Listed are 6 crystals of two elements with their band gap and effective electron mass, each calculated with PBE+D3(BJ) in CP2K 2026.2. The calculations start from structures relaxed earlier with r2SCAN.

```
crystal	structure	band gap (eV)	electron mass (mₑ)
InBr3	R-3c	1.17	0.312
InCl3	R-3c	2.02	0.421
Na3Sb	P6_3/mmc	0.48	0.071
InF3	R-3c	4.15	0.498
Cs2Te3	Cmc2_1	0.52	0.446
SiO2	P6_222	5.68	0.529
```

No crystal in the table exceeds the band gap of SiO2 (5.68 eV), and none falls below that of Na3Sb (0.48 eV). The effective electron mass and the band gap tend to increase together across the table. An exception is Cs2Te3: its effective electron mass is larger than that of InBr3 (0.446 mₑ against 0.312 mₑ), yet its band gap is smaller (0.52 eV against 1.17 eV). The series InF3 4.15 eV, InCl3 2.02 eV, InBr3 1.17 eV changes one element down a group, and the band gap decreases at each step.